**Results for crystals of space group P4/mmm: density and volume per atom**

Below are 12 crystals of space group P4/mmm. Their density and volume per atom come from r2SCAN calculations run in VASP.

| crystal | density (g/cm³) | volume per atom (Å³) |
|---|---|---|
| Sr2TaRuO6 | 7.2 | 12.795 |
| TiW | 11.7 | 16.501 |
| GaAlN2 | 5.9 | 8.844 |
| Sc2TiAlO6 | 4.2 | 10.285 |
| LaSc2AlO6 | 4.5 | 12.972 |
| Pt4SiGe | 15.2 | 16.076 |
| LiBiS2 | 5.4 | 21.509 |
| ZrHfCN | 10.0 | 12.250 |
| Sc3AlN4 | 4.2 | 10.790 |
| TaIr | 19.5 | 15.907 |
| Ta3Si5 | 9.5 | 14.930 |
| Na5LiSb2 | 3.0 | 25.098 |

The volume per atom is largest for Na5LiSb2 (25.098 Å³) and smallest for GaAlN2 (8.844 Å³). In this table the volume per atom and the density show no clear relation. To get the density, divide the mean atomic mass (in u) by the volume per atom (in Å³) and multiply by 1.6605. The result is in g/cm³.